### Crystals of space group Pmmn: band gaps

The table lists the band gaps of 10 crystals of space group Pmmn, calculated with HSE06@PBE in GPAW. The calculations used crystal structures that had been relaxed with PBE+D3(BJ). Mean atomic masses were computed from the formula of each crystal and are not results of the calculations.

| crystal | band gap (eV) | mean atomic mass (u) |
|---|---|---|
| Ta2Se5 | 1.30 | 108 |
| ZrIN | 2.42 | 77 |
| ZrNCl | 3.14 | 47 |
| AlIO | 3.06 | 57 |
| WMoSe4 | 1.24 | 99 |
| GaSBr | 2.24 | 61 |
| AlOF | 7.39 | 21 |
| Nb2O5 | 4.15 | 38 |
| AlClO | 7.27 | 26 |
| AlHO2 | 6.85 | 15 |

Crystals with a higher mean atomic mass tend to have a smaller band gap, although not without exception. One deviation concerns Ta2Se5 and WMoSe4: with 108 u against 99 u, Ta2Se5 has the higher mean atomic mass, yet its band gap, 1.30 eV, is larger than the 1.24 eV of WMoSe4.